Using SevenNet-l3i5 in SevenNet 0.13.0, we calculate the Young's modulus and Debye temperature for each of 10 crystals of space group Cmc2_1. The table shows the values.

\begin{tabular}{lrr}
\hline
crystal & Young's modulus (GPa) & elastic Debye temperature (K) \\
\hline
LaTaN2F2 & 85.22 & 289 \\
LuTaO4 & 138.68 & 347 \\
Hf3CoNiSi3 & 182.11 & 352 \\
BaSrZnP2 & 50.76 & 235 \\
Si5Sn & 70.56 & 347 \\
MoP2 & 164.78 & 440 \\
BaSrHgP2 & 49.66 & 201 \\
Ga2InSb3 & 41.16 & 180 \\
Ag2SiSe3 & 28.09 & 159 \\
InB2N3 & 210.50 & 600 \\
\hline
\end{tabular}

We see Young's modulus and Debye temperature move together in most rows: a crystal with a higher Young's modulus usually has a higher Debye temperature. LaTaN2F2 and Si5Sn go against this tendency: LaTaN2F2 has the higher Young's modulus (85.22 GPa against 70.56 GPa), yet its Debye temperature is lower, 289 K against 347 K. Of all entries, InB2N3 shows the highest Young's modulus (210.50 GPa) and Ag2SiSe3 the lowest Young's modulus (28.09 GPa).

Calculations of this kind do not show whether all of these crystals can be made, and some exist only on paper.